For each of 17 crystals of space group P6_3/mmc, the density and mean nearest-neighbour distance given in the table were obtained from LDA calculations carried out with GPAW.

```
crystal	density (g/cm³)	mean nearest-neighbour distance (Å)
Tl3Pb	12.402	3.3595
NbSe2	6.958	2.5653
AlW3C2	13.831	2.2093
CuSe	6.282	2.3216
LuGaO3	8.273	1.9887
NaNbO2	5.892	2.1573
TaGe	10.041	2.5097
CuSiB	4.994	2.1667
ReC2	12.632	2.0895
CuS	4.988	2.1601
LiMg2	1.508	3.0031
WP2	8.508	2.2348
Cu3Sn	9.601	2.5738
Ni2Si	7.771	2.2895
AuSiB	9.674	2.2559
TiS2	3.510	2.4025
Mn3Ga	8.877	2.4331
```

Within this set, the mean nearest-neighbour distance offers no reliable guide to the density. With a mean nearest-neighbour distance of 3.3595 Å, Tl3Pb stands at the top of the set. LuGaO3 stands at the bottom, with 1.9887 Å. A comparison of AlW3C2 and WP2 shows that a nearly equal mean nearest-neighbour distance (2.2093 Å, 2.2348 Å) can go with a clearly different density (13.831 g/cm³, 8.508 g/cm³). The volumes obtained with LDA are as a rule slightly smaller than measured ones. The densities are correspondingly slightly too high.